## Calculated maximum atomic spin moment and work function for sheets that contain bromine

For 9 sheets that contain bromine, the maximum atomic spin moment and work function were calculated at the PBE level in VASP. The results are tabulated below. The crystal structures had been relaxed with PBEsol beforehand.

```
crystal    max. spin moment of an atom (μB)  work function (eV)
RuBr3                                  0.77                 5.4
CrFeBr4                                3.37                 4.5
CoPd5Br2                               2.29                 5.0
CdFeBr4                                3.46                 5.3
MnFeBr4                                4.38                 5.3
TiBr3                                  0.88                 4.9
VBrO                                   1.85                 5.0
FeBr2                                  3.46                 5.1
CrNiS2Br2                              2.80                 5.6
```

The work function and the maximum atomic spin moment appeared unrelated for this set.